**A comparison of defect formation energy, maximum atomic spin moment and maximum gap near the Fermi level among point defects in crystals that contain silicon**

Here we give the defect formation energy, maximum atomic spin moment and maximum gap near the Fermi level for 11 point defects in crystals that contain silicon. These are calculated values, obtained with PBE in GPAW 26.7.0.

```
crystal	crystal structure	defect	defect formation energy (eV)	max. spin moment of an atom (μB)	max. gap near the Fermi level (eV)
SiC7	P-42m	Si vacancy, +0.8% biaxial strain in the (001) plane, cell of 31 atoms	7.8	0.17	0.7
SiC	P6_3mc	C vacancy (site 1 of 2), −1.5% biaxial strain in the (0001) plane, cell of 31 atoms	3.6	0.00	0.7
Cd3SiO5	P4/nmm	Cd vacancy (5-fold site), cell of 35 atoms	4.9	0.36	0.8
Mg2SiSnN4	I-4	Mg vacancy (site 2 of 2), cell of 31 atoms	5.3	0.18	0.8
Si4SnC5	I-4m2	C vacancy (site 1 of 3), cell of 49 atoms	4.5	0.12	1.1
Si3Ge3N8	R-3m	Ge vacancy (6-fold site), cell of 27 atoms	6.9	0.21	1.4
Ge2SiN4	I-42d	Si vacancy, cell of 27 atoms	10.0	0.26	1.4
Mg2SiGeN4	Pc	Ge-on-N antisite (site 2 of 4), cell of 32 atoms	5.8	0.16	1.7
Si3N4	P6_3/m	N vacancy (site 1 of 2), cell of 41 atoms	3.6	0.11	2.4
SiO2	C2	Si vacancy (site 2 of 3), cell of 23 atoms	7.7	0.50	4.4
Si5P6O25	R-3	Si vacancy (site 3 of 3), cell of 35 atoms	14.4	0.44	5.2
```

The Si vacancy in SiO2 has the largest maximum atomic spin moment in the set, at 0.50 μB, while the smallest maximum atomic spin moment belongs to the C vacancy in SiC, at 0.00 μB. Where the defect formation energy is higher, the maximum atomic spin moment is usually larger too. The trend has exceptions. The Si vacancy in SiC7 has a higher defect formation energy than the Cd vacancy in Cd3SiO5 (7.8 eV against 4.9 eV), yet its maximum atomic spin moment, 0.17 μB, is smaller than that of the Cd vacancy in Cd3SiO5, 0.36 μB. The Si vacancy in Ge2SiN4 and the Si vacancy in SiO2 also go against the tendency: the Si vacancy in Ge2SiN4 has the higher defect formation energy (10.0 eV against 7.7 eV), yet its maximum atomic spin moment is smaller than that of the Si vacancy in SiO2 (0.26 μB against 0.50 μB). With almost equal defect formation energy, 7.8 eV for the Si vacancy in SiC7 and 7.7 eV for the Si vacancy in SiO2, the two crystals still differ clearly in maximum atomic spin moment: 0.17 μB and 0.50 μB. Averaged over the 3 crystals that contain oxygen, the maximum atomic spin moment is 0.43 μB. For the remaining crystals the mean is 0.15 μB. All defects considered here are neutral. Their energies refer to exchanging atoms with the pure elements.